For 10 crystals of space group I4/mcm, the table gives the density and volume per atom as calculated with PET-OMAD-S. The calculations were run in UPET. No calculation is involved in the mean atomic mass, which is obtained from the formula.

```
crystal  density (g/cm³)  volume per atom (Å³)  mean atomic mass (u)
TlS                7.795                 25.18                 118.2
ZnPbSe2            7.857                 22.75                 107.6
RuSn2              9.773                 19.17                 112.8
Nb5Ge3             8.677                 16.32                  85.3
ZnAl2              4.100                 16.11                  39.8
W5Si3             14.663                 14.21                 125.4
KHF2               2.427                 13.36                  19.5
NaHF2              2.599                  9.90                  15.5
Cr5B3              6.796                  8.93                  36.6
LiHF2              2.486                  7.67                  11.5
```

- The largest volume per atom in the table belongs to TlS (25.18 Å³), and the smallest to LiHF2 (7.67 Å³).
- The volume per atom mostly follows the mean atomic mass, so that a higher mean atomic mass tends to come with a larger volume per atom.
- This does not hold for W5Si3 and ZnPbSe2. Although W5Si3 has the higher mean atomic mass of the two (125.4 u against 107.6 u), its volume per atom is smaller, at 14.21 Å³ against 22.75 Å³.
- The volume per atom increases at each step of the series LiHF2 7.67 Å³, NaHF2 9.90 Å³, KHF2 13.36 Å³. In this series, one element moves down a group while the rest stay the same.